This page collects calculated values of defect formation energy and maximum gap near the Fermi level for 8 point defects in crystals that contain arsenic. All calculations were carried out in Quantum ESPRESSO 7.5 with PBEsol.

<table>
<tr><th>crystal</th><th>crystal structure</th><th>defect</th><th>defect formation energy (eV)</th><th>max. gap near the Fermi level (eV)</th></tr>
<tr><td>Al3In4As2P5</td><td>R3m</td><td>P-on-As antisite (next to 1 Al and 3 In), cell of 42 atoms</td><td>−0.2</td><td>1.0</td></tr>
<tr><td>AlGa2As2P</td><td>Imm2</td><td>P-on-As antisite, cell of 30 atoms</td><td>−0.2</td><td>1.3</td></tr>
<tr><td>Al8SbAs7</td><td>Pm</td><td>Sb-on-As antisite (site 6 of 7), cell of 32 atoms</td><td>0.8</td><td>1.1</td></tr>
<tr><td>ZnSiAs2</td><td>I2_12_12_1</td><td>Zn-on-Si antisite, −1% biaxial strain in the (100) plane, cell of 32 atoms</td><td>1.0</td><td>0.8</td></tr>
<tr><td>GaBSbAs</td><td>R3m</td><td>As vacancy, cell of 27 atoms</td><td>2.6</td><td>0.4</td></tr>
<tr><td>GaInAsP</td><td>I2_12_12_1</td><td>As vacancy, cell of 31 atoms</td><td>2.6</td><td>0.3</td></tr>
<tr><td>AlGa2AsP2</td><td>Cm</td><td>Al interstitial, cell of 37 atoms</td><td>3.4</td><td>0.6</td></tr>
<tr><td>Al4Ga2As5P</td><td>P3m1</td><td>Al vacancy (site 4 of 4), cell of 35 atoms</td><td>3.9</td><td>0.6</td></tr>
</table>

The maximum gap near the Fermi level is largest for the P-on-As antisite in AlGa2As2P and smallest for the As vacancy in GaInAsP, with values of 1.3 eV and 0.3 eV respectively. A larger maximum gap near the Fermi level usually goes with a lower defect formation energy in this table. One departure concerns the Al vacancy in Al4Ga2As5P and the As vacancy in GaInAsP. The maximum gap near the Fermi level is 0.6 eV for the Al vacancy in Al4Ga2As5P and 0.3 eV for the As vacancy in GaInAsP, while the defect formation energy is 3.9 eV and 2.6 eV respectively, so the defect formation energy of the Al vacancy in Al4Ga2As5P is higher despite the larger maximum gap near the Fermi level. Only neutral defects are treated, and the energies assume that atoms are exchanged with the pure elements.